# Crystals that contain copper and their maximum atomic spin moments

We use GPAW with PW91 to calculate the maximum atomic spin moments of 9 crystals that contain copper. The table shows the results. For the geometry, we rely on a prior relaxation with PBEsol. We obtain the mean atomic mass from the formula, not from the calculations.

```
crystal       structure  mean atomic mass (u)  max. spin moment of an atom (μB)
Fe2Co3Cu2Pt7       P4mm                   127                             2.840
In4CoCu3           P3m1                    89                             1.272
CoCuAg2         Heusler                    85                             1.561
CoCu2Sn            P4mm                    76                             0.748
Co2NiCu            Pmm2                    60                             1.656
ZnCd2CuO4          Amm2                    52                             0.574
Al2CoCu          P4/mmm                    44                             0.374
MgCu3O4            P3m1                    35                             0.000
Mg2ZnCuO4         P-6m2                    30                             0.571
```

- The maximum atomic spin moment ranges from 0.000 μB for MgCu3O4 up to 2.840 μB for Fe2Co3Cu2Pt7.
- Most crystals follow one pattern here: the larger the maximum atomic spin moment, the higher the mean atomic mass.
- The trend breaks for Co2NiCu and In4CoCu3. Although the maximum atomic spin moment of Co2NiCu is larger (1.656 μB, compared with 1.272 μB for In4CoCu3), the mean atomic mass of Co2NiCu is lower (60 u, compared with 89 u).
- For the maximum atomic spin moment, we find a mean of 0.382 μB among the 3 crystals that contain oxygen and a mean of 1.408 μB among the others.